For 13 point defects in crystals that contain selenium, gap between filled and empty levels and maximum shift of a host atom were calculated with PBEsol in VASP and are given in the table.

```
crystal       crystal structure                                                                         defect  gap between filled and empty levels (eV)  max. shift of a host atom (Å)
Ge2Sb4Te5Se3                  –                              Sb vacancy (site 2 of 4), sheet, cell of 27 atoms                                       0.0                            0.5
Sb4Te4SeS                     –                              Sb vacancy (site 4 of 4), sheet, cell of 19 atoms                                       0.0                            1.4
Pb2TeSe                    P4mm                                                   Se vacancy, cell of 31 atoms                                       0.0                            0.6
ZnHgTeSe                    R3m                                            Se-on-Hg antisite, cell of 28 atoms                                       0.0                            1.0
CdCu2GeSe4                I-42m                                                   Cd vacancy, cell of 31 atoms                                       0.0                            0.3
Sb3AsSe3                    R3m                                            Se-on-Sb antisite, cell of 28 atoms                                       0.0                            0.2
Pt2TeSe3                      –                              Se vacancy (site 2 of 3), sheet, cell of 23 atoms                                       0.0                            0.2
TlBiSe2                    R-3m  Bi-on-Tl antisite, +1.2% biaxial strain in the (0001) plane, cell of 28 atoms                                       0.0                            0.2
Sb2Se3                        –                                     Se-on-Sb antisite, sheet, cell of 35 atoms                                       0.0                            0.2
KFeSe2                     C2/c                                                   Se vacancy, cell of 31 atoms                                       0.3                            0.3
MgPb2Te2Se                 P3m1                    Se-on-Pb antisite (next to 3 Se and 3 Te), cell of 24 atoms                                       0.3                            0.3
Zn3Cd3Se5S                 P3m1                                     Se vacancy (site 4 of 5), cell of 35 atoms                                       0.7                            0.7
MgCdSeS                     R3m                                             S-on-Se antisite, cell of 28 atoms                                       1.3                            0.1
```

Sorting by gap between filled and empty levels gave no clear order in maximum shift of a host atom. Of the crystals listed, 6 contain tellurium. Their mean maximum shift of a host atom was 0.7 Å, that of the others 0.3 Å.